**Computed lattice parameter a and formation energy of crystals of space group I-4 that contain lead**

The following table covers 16 crystals of space group I-4 that contain lead and gives their lattice parameter a and formation energy as calculated with r2SCAN in the unnamed plane-wave code.

| crystal | a (Å) | formation energy (eV/atom) |
|---|---|---|
| SiSnPb2P4 | 6.822 | 0.017 |
| MgCdPb2Sb4 | 6.633 | -0.068 |
| SiGe4SnPb2 | 6.085 | 0.148 |
| MgCdPb2P4 | 5.992 | -0.109 |
| Si2Ge4SnPb | 5.885 | 0.096 |
| MgBePb2As4 | 5.885 | -0.180 |
| BaCaWPbO6 | 5.852 | -2.612 |
| ZnSnPbSe4 | 5.682 | -0.492 |
| SrZrTiPbO6 | 5.662 | -3.060 |
| SrHfTiPbO6 | 5.648 | -3.088 |
| Zn2GePbP4 | 5.587 | -0.176 |
| ZnGePbSe4 | 5.540 | -0.439 |
| ZnSiPbSe4 | 5.482 | -0.525 |
| WMoPb2O8 | 5.468 | -2.032 |
| AgPbBO4 | 5.270 | -1.263 |
| LiPbBO4 | 4.813 | -1.805 |

SiSnPb2P4 tops the table in lattice parameter a with 6.822 Å. LiPbBO4 sits at the bottom with 4.813 Å. In general, where the formation energy is higher, the lattice parameter a is larger too. Compare ZnGePbSe4 and BaCaWPbO6. The formation energy of ZnGePbSe4 is higher, -0.439 eV/atom against -2.612 eV/atom, yet its lattice parameter a of 5.540 Å is smaller than the 5.852 Å of BaCaWPbO6. Another exception involves AgPbBO4 and SrHfTiPbO6. AgPbBO4 shows the higher formation energy, -1.263 eV/atom versus -3.088 eV/atom, but its lattice parameter a of 5.270 Å is smaller than the 5.648 Å of SrHfTiPbO6.